# Work function and density of states near the Fermi level of films that contain germanium

The work function and density of states near the Fermi level listed here for 10 films that contain germanium are calculated values (PBE, GPAW 26.7.0 with local orbitals). The calculations use structures relaxed previously with PBEsol.

```
crystal,crystal structure,film,work function (eV),DOS within 0.2 eV of the Fermi level (states/eV per atom)
HfTiSi3Ge(100),C2,4.3 Å,4.238,0.591
Ti5Al2Ge8(010),–,"11 Å, Al at the surface",4.398,0.699
Pt2SiGe(010),–,"12 Å, Ge at the surface",4.660,0.452
GePb(0001),–,"12 Å, Ge at the surface",4.669,0.461
PtGe2(100),Pnnm,14.4 Å,4.766,0.443
Cu2GeSe3(100),Imm2,6.0 Å,4.792,0.416
PdPt4Si2Ge(010),–,"12 Å, Pd at the surface",4.803,0.312
Si2GeC(11-20),P3m1,5.1 Å,4.880,0.460
CdGeAsP(11-20),R3m,6.2 Å,4.974,0.302
Pt2Ge(10-10),P-62m,17.6 Å,5.053,0.264
```

A higher density of states near the Fermi level generally goes with a smaller work function here, though not in every case. The tendency fails for Si2GeC(11-20) compared with PtGe2(100). Its density of states near the Fermi level is higher (0.460 states/eV per atom against 0.443 states/eV per atom), but its work function is larger (4.880 eV against 4.766 eV). Of all entries, Ti5Al2Ge8(010) reaches the highest density of states near the Fermi level, 0.699 states/eV per atom, while Pt2Ge(10-10) has the lowest density of states near the Fermi level, 0.264 states/eV per atom.